We start with 17 crystals of space group I4/mmm. Their density, volume per atom and density of states near the Fermi level were calculated with r2SCAN-L in VASP 6.6.1, and the table shows the results. The column with the mean atomic mass follows from the formula alone, not from the calculations.

| crystal | density (g/cm³) | mean atomic mass (u) | volume per atom (Å³) | DOS within 0.2 eV of the Fermi level (states/eV per atom) |
|---|---|---|---|---|
| WSi2 | 9.822 | 80.00 | 13.53 | 0.1 |
| Hf3C2N | 13.040 | 95.58 | 12.17 | 0.2 |
| Ti3C2N | 5.061 | 30.27 | 9.93 | 0.3 |
| HfTaGe | 13.067 | 144.02 | 18.30 | 0.4 |
| Zr3C2N | 6.768 | 51.95 | 12.75 | 0.2 |
| GaSe | 5.989 | 74.35 | 20.61 | 0.1 |
| Cu3Pt | 12.478 | 96.43 | 12.83 | 0.3 |
| La2CuO4 | 6.694 | 57.91 | 14.36 | 0.1 |
| AlHg2 | 10.444 | 142.72 | 22.69 | 0.4 |
| AlCu3 | 7.393 | 54.41 | 12.22 | 0.3 |
| TaNbGe | 10.974 | 115.50 | 17.48 | 0.5 |
| AlAu2 | 13.918 | 140.31 | 16.74 | 0.2 |
| Lu2CuO4 | 9.552 | 68.21 | 11.86 | 0.1 |
| NiCu3 | 9.064 | 62.33 | 11.42 | 0.5 |
| AlNi2 | 7.012 | 48.12 | 11.40 | 0.6 |
| Al2Cu | 4.585 | 39.17 | 14.19 | 0.3 |
| TaVGe | 10.311 | 101.51 | 16.35 | 0.8 |

If you sort the table by density, you will find that a higher density generally means a higher mean atomic mass. One exception is worth pointing out: AlCu3 has a higher density than GaSe (7.393 g/cm³ against 5.989 g/cm³), but its mean atomic mass is lower, 54.41 u compared with 74.35 u.

Even with heavier atoms, GaSe ends up less dense than AlCu3. Its volume per atom is 20.61 Å³, compared with 12.22 Å³ for AlCu3. As density is the ratio of mean atomic mass to volume per atom, the larger volume of GaSe explains the result. It helps to split the table in two. Of the crystals, 3 contain germanium, and their mean density is 11.451 g/cm³, whereas the other crystals have a mean of 8.701 g/cm³.